Calculations with PET-MAD-S 1.6 in UPET 0.3.1 gave the formation energy, density and mean nearest-neighbour distance shown here. The set covers 13 crystals of space group P3m1. The column of mean atomic mass needs no calculation. The formula fixes it.

| crystal | mean atomic mass (u) | formation energy (eV/atom) | density (g/cm³) | mean nearest-neighbour distance (Å) |
|---|---|---|---|---|
| Y3Al3Ga2N8 | 37.45 | -1.2282 | 4.6 | 1.978 |
| Al2GaBi3 | 125.10 | -0.0102 | 6.4 | 2.756 |
| Al4GaInN6 | 31.38 | -1.1678 | 4.6 | 1.913 |
| Si3Ge2Sn | 58.04 | 0.0843 | 4.2 | 2.430 |
| Al2GaBP4 | 32.30 | -0.4125 | 2.9 | 2.215 |
| Li2BrCl | 32.31 | -1.9546 | 2.4 | 2.404 |
| Zr2GeSn | 93.45 | 0.0146 | 6.5 | 2.827 |
| Ga3InAs4 | 77.96 | -0.3949 | 5.3 | 2.486 |
| CaCd2SbP | 83.53 | -0.6195 | 5.4 | 2.805 |
| HfTaC | 123.82 | -0.7592 | 13.9 | 2.222 |
| Zn2Be2SeS3 | 40.49 | -1.0128 | 3.8 | 2.205 |
| K2Pb2SbP | 107.55 | -0.4274 | 5.2 | 3.040 |
| GaIn2BiP2 | 95.05 | -0.2420 | 5.7 | 2.518 |

In most cases, where the mean atomic mass is higher, the mean nearest-neighbour distance is larger. Not all pairs follow the trend. HfTaC has a higher mean atomic mass than CaCd2SbP (123.82 u vs. 83.53 u). Its mean nearest-neighbour distance is smaller, though: 2.222 Å vs. 2.805 Å. The mean nearest-neighbour distance is largest for K2Pb2SbP and smallest for Al4GaInN6. The two values are 3.040 Å and 1.913 Å.